Using UPET and PET-MAD-S 1.6, we calculated the maximum zone-centre phonon frequency without LO shift, mean nearest-neighbour distance and density of 7 crystals of space group Cmc2_1, and the table that follows lists them for each crystal.

| crystal | max. phonon at Γ, no LO shift (cm⁻¹) | mean nearest-neighbour distance (Å) | density (g/cm³) |
|---|---|---|---|
| Si2P2O | 910.27 | 1.881 | 2.401 |
| Ga3PN2 | 612.82 | 2.032 | 5.362 |
| Ga3AsN2 | 600.78 | 2.050 | 6.006 |
| Ga3SbN2 | 583.89 | 2.097 | 6.357 |
| Ag2SnSeS2 | 346.93 | 2.465 | 5.160 |
| Cs2S3 | 452.35 | 2.630 | 3.455 |
| Na2Se3 | 253.85 | 2.664 | 3.782 |

The maximum zone-centre phonon frequency without LO shift ranges from 253.85 cm⁻¹ for Na2Se3 up to 910.27 cm⁻¹ for Si2P2O. If you plot the mean nearest-neighbour distance against the maximum zone-centre phonon frequency without LO shift, most points follow a falling trend, so a higher maximum zone-centre phonon frequency without LO shift usually means a smaller mean nearest-neighbour distance. Contrary to this tendency, Cs2S3 has a higher maximum zone-centre phonon frequency without LO shift than Ag2SnSeS2 (452.35 cm⁻¹ against 346.93 cm⁻¹), while its mean nearest-neighbour distance is larger (2.630 Å against 2.465 Å).